For 6 crystals that contain strontium, we calculated the band gap, maximum zone-centre phonon frequency without LO shift and mean nearest-neighbour distance with PBE, using VASP 6.6.1, and the results are collected in the table below.

| crystal | band gap (eV) | max. phonon at Γ, no LO shift (cm⁻¹) | mean nearest-neighbour distance (Å) |
|---|---|---|---|
| SrTaO3 (cubic perovskite) | 0.00 | 608 | 2.20 |
| SrS (rock salt) | 2.50 | 173 | 3.03 |
| SrPbF4 (R-3m) | 4.64 | 290 | 2.55 |
| SrZrN2 (R-3m) | 0.29 | 573 | 2.38 |
| SrTi2SnO6 (I-42m) | 1.30 | 771 | 2.11 |
| SrTiO3 (P4mm) | 1.84 | 544 | 2.08 |

As a rule, though not without exceptions, a higher maximum zone-centre phonon frequency without LO shift goes along with a smaller band gap in this set. Compare SrPbF4 with SrS. The maximum zone-centre phonon frequency without LO shift is higher for SrPbF4 (290 cm⁻¹ against 173 cm⁻¹), but the band gap of SrPbF4 is larger (4.64 eV against 2.50 eV). The largest band gap in the table belongs to SrPbF4 (4.64 eV), and the smallest belongs to SrTaO3 (0.00 eV).